Table of Poisson's ratio, transverse speed of sound and shear modulus, crystals that contain oxygen

This table covers 11 crystals that contain oxygen. The columns give Poisson's ratio, transverse speed of sound and shear modulus, calculated with PBEsol in the unnamed code.

| crystal | Poisson's ratio | transverse speed of sound (km/s) | shear modulus (GPa) |
|---|---|---|---|
| SnSiO4 (P2_1) | 0.126 | 2.523 | 25.3 |
| CdCu3SiSnO8 (R3m) | 0.397 | 2.268 | 31.5 |
| La3YO6 (Pm) | 0.361 | 2.418 | 38.1 |
| VSnO4 (Pmn2_1) | 0.232 | 2.882 | 44.3 |
| Co2CuBiO4 (C2/m) | 0.328 | 2.736 | 62.9 |
| Na2TaNbO6 (R3) | 0.277 | 3.371 | 66.0 |
| TaAl2SbO8 (Cm) | 0.312 | 3.706 | 77.9 |
| WSn3O8 (Immm) | 0.285 | 3.283 | 81.2 |
| Sr2ScNbO6 (P4/mmm) | 0.265 | 4.173 | 90.0 |
| Mg2TaSb3O12 (Cmm2) | 0.271 | 3.851 | 94.6 |
| MoO3 (ReO3 type) | 0.278 | 5.178 | 117.9 |

The shear modulus is highest for MoO3 (117.9 GPa) and lowest for SnSiO4 (25.3 GPa). A higher transverse speed of sound mostly goes with a higher shear modulus. Compare SnSiO4 and CdCu3SiSnO8. For SnSiO4, the transverse speed of sound is 2.523 km/s, for CdCu3SiSnO8 it is 2.268 km/s. So the transverse speed of sound of SnSiO4 is higher. But the shear modulus of SnSiO4, 25.3 GPa, is lower than that of CdCu3SiSnO8, 31.5 GPa. Of the crystals in the table, 4 contain tin. Mean shear modulus of this group: 45.6 GPa. Mean shear modulus of the others: 78.2 GPa.